**Density, lattice parameter a and shear modulus calculated for crystals of the CsCl type**

Calculated values of the density, lattice parameter a and shear modulus are reported for 14 crystals of the CsCl type. GPAW 26.7.0 was used throughout, with PBE as the method.

```
crystal  density (g/cm³)   a (Å)  shear modulus (GPa)
KNa                0.965  4.7593                    2
YMg                3.429  3.7987                   22
CsI                4.238  4.6691                    5
ScGa               5.039  3.3557                   32
NaPb               6.701  3.8495                    8
TlI                7.025  4.2783                    7
NiB                7.236  2.5172                   63
CaHg               7.248  3.8061                   20
NiGe               8.292  2.9738                   12
CuPd              10.255  3.0192                   44
LiAu              10.973  3.1366                   12
LuHg              12.716  3.6603                   29
PtGe              13.704  3.1893                    9
ReMo              15.241  3.1326                  124
```

In most cases, the lattice parameter a is smaller where the shear modulus is higher. Contrary to this tendency, ScGa has a higher shear modulus than NiGe (32 GPa against 12 GPa), while its lattice parameter a is larger (3.3557 Å against 2.9738 Å).

An additional counterexample is provided by YMg relative to PtGe. The higher shear modulus is found for YMg (22 GPa, as opposed to 9 GPa), while the lattice parameter a of YMg, at 3.7987 Å, is larger than that of PtGe at 3.1893 Å. Among the crystals considered, ReMo has the highest shear modulus, at 124 GPa, while the lowest shear modulus, 2 GPa, is obtained for KNa. Measured volumes are, as a rule, slightly smaller than those calculated with PBE. The calculated densities are accordingly somewhat too low.